# Computed mean nearest-neighbour distance and elastic constant C33 of crystals of space group R-3m that contain oxygen

The values in this table are mean nearest-neighbour distance and elastic constant C33 for 8 crystals of space group R-3m that contain oxygen, calculated in SevenNet 0.13.0 at the SevenNet-l3i5+D3(BJ) level. The mean atomic mass column comes from the chemical formula alone, not from the calculations.

```
crystal     mean nearest-neighbour distance (Å)  mean atomic mass (u)  C33 (GPa)
Ba3Ta2O8                                  2.045                  69.4     176.17
Zn2AlIn3O8                                2.019                  45.0     264.26
Sc3Zn2AlO8                                1.995                  30.0     272.81
Cs3RbO2                                   2.816                  86.0      18.08
SrZn3O4                                   2.224                  43.5     234.94
Mg3Zn2O5                                  2.115                  28.4     293.46
Mg2AlGa3O8                                1.958                  29.5     314.63
Sr3Nb2O8                                  2.002                  44.4     206.36
```

In most cases, a crystal whose mean atomic mass is higher has an elastic constant C33 that is lower. Zn2AlIn3O8 goes against this. Its mean atomic mass is higher than that of SrZn3O4 (45.0 u against 43.5 u), yet its elastic constant C33 is higher (264.26 GPa against 234.94 GPa).

Splitting the table helps here: the 3 crystals that contain aluminium average 283.90 GPa in elastic constant C33, the others 185.80 GPa. The elastic constant C33 is highest for Mg2AlGa3O8, with 314.63 GPa, and lowest for Cs3RbO2, with 18.08 GPa.